**Crystals that contain indium: volume per atom, density of states near the Fermi level and formation energy**

The table holds 10 crystals that contain indium. It lists their volume per atom, density of states near the Fermi level and formation energy. SIESTA was used to compute these with AM05.

| crystal | volume per atom (Å³) | DOS within 0.2 eV of the Fermi level (states/eV per atom) | formation energy (eV/atom) |
|---|---|---|---|
| Y3InN (Pm-3m) | 21.8 | 0.379 | −1.17 |
| CaIn2Sn (P4/mmm) | 25.6 | 0.455 | −0.40 |
| Ga3InAsN3 (P3m1) | 15.2 | 0.115 | −0.21 |
| AlIn2SbN2 (Imm2) | 19.1 | 0.211 | −0.06 |
| InCu2Au (P4/mmm) | 15.0 | 0.263 | −0.05 |
| InSn (C222) | 27.0 | 0.500 | 0.04 |
| InAlSb2 (Cm) | 25.2 | 0.407 | 0.04 |
| InN (rock salt) | 12.8 | 0.050 | 0.06 |
| In2Ag2Bi (Cm) | 22.7 | 0.395 | 0.07 |
| In4C3 (R-3m) | 17.0 | 0.049 | 1.01 |

The volume per atom ranges from 12.8 Å³ to 27.0 Å³. The low end is InN. The high end is InSn. Crystals with a higher density of states near the Fermi level mostly have a larger volume per atom as well. This is a tendency, not a strict rule. InCu2Au and In4C3 go against this tendency. InCu2Au has the higher density of states near the Fermi level, 0.263 states/eV per atom against 0.049 states/eV per atom. Yet its volume per atom is smaller, 15.0 Å³ against 17.0 Å³. Among the crystals here, 4 contain nitrogen. For these, the volume per atom averages 17.2 Å³. For all others it averages 22.1 Å³.